Here we compare 6 crystals of space group R-3. We calculate their density and volume per atom with PBE+D3(BJ), using VASP. The formula gives the mean atomic mass directly, independent of the calculations.

```
crystal  density (g/cm³)  volume per atom (Å³)  mean atomic mass (u)
CrI3                5.50                 32.67                 108.2
Se                  5.22                 25.10                  79.0
TiZnO3              5.13                 10.43                  32.2
LiNbO3              4.48                 10.97                  29.6
WCl6                3.64                 25.83                  56.6
S                   2.26                 23.56                  32.1
```

CrI3 has the highest density in the table, 5.50 g/cm³, and S has the lowest density, 2.26 g/cm³. On the whole, the crystals with the higher density also have the higher mean atomic mass. TiZnO3 and WCl6 break the tendency. The density is higher for TiZnO3 (5.13 g/cm³, against 3.64 g/cm³), while the mean atomic mass is lower for TiZnO3 (32.2 u, against 56.6 u). Density divides the mean atomic mass by the volume per atom. For WCl6 the volume is 25.83 Å³, for TiZnO3 it is 10.43 Å³. This larger volume is why WCl6 is the less dense of the two, even with its heavier atoms. Se and TiZnO3 have nearly the same density, 5.22 g/cm³ and 5.13 g/cm³, yet their mean atomic mass differs clearly: 79.0 u against 32.2 u.